The following table gives work function, surface energy and mean nearest-neighbour distance for 14 films that contain nickel, as calculated by the unnamed code at the r2SCAN level.

\begin{tabular}{lrrrrr}
\hline
crystal & crystal structure & film & work function (eV) & surface energy (J/m²) & mean nearest-neighbour distance (Å) \\
\hline
YNi2Si2(100) & I4/mmm & 5.9 Å & 4.206 & 1.93 & 2.37 \\
NiSi2(110) & fluorite & 13.5 Å & 4.702 & 1.23 & 2.29 \\
NiIrSn4(101) & P4/mmm & 7.2 Å & 4.330 & 0.71 & 2.68 \\
NiPtSi2(010) & Pmn2\_1 & 10.8 Å & 4.943 & 1.91 & 2.33 \\
NiPtSiGe(100) & Pmn2\_1 & 10.7 Å & 4.843 & 1.58 & 2.34 \\
NiGe(001) & Pnma & 11.5 Å & 4.526 & 1.59 & 2.33 \\
NiCu(110) & P4/mmm & 3.4 Å & 4.944 & 2.19 & 2.39 \\
Nb2Al3Ni(10-10) & P6\_3/mmc & 8.9 Å & 4.065 & 2.25 & 2.58 \\
NiTe(11-20) & NiAs type & 9.9 Å & 4.680 & 0.54 & 2.54 \\
Ni4Mo(101) & I4/m & 11.9 Å & 4.747 & 2.99 & 2.44 \\
Ni3Sn(100) & Pmmn & 6.3 Å & 4.803 & 1.59 & 2.53 \\
NiPdGe2(100) & Pmn2\_1 & 3.5 Å & 4.978 & 1.15 & 2.44 \\
NiRu2Si6(100) & Immm & 5.8 Å & 4.854 & 1.42 & 2.34 \\
La2InNi2(100) & P4/mbm & 7.5 Å & 2.564 & 1.10 & 2.58 \\
\hline
\end{tabular}

No clear dependence of mean nearest-neighbour distance on surface energy is apparent in these data. Among the crystals listed, surface energy is highest for Ni4Mo(101) and lowest for NiTe(11-20), with 2.99 J/m² and 0.54 J/m² respectively.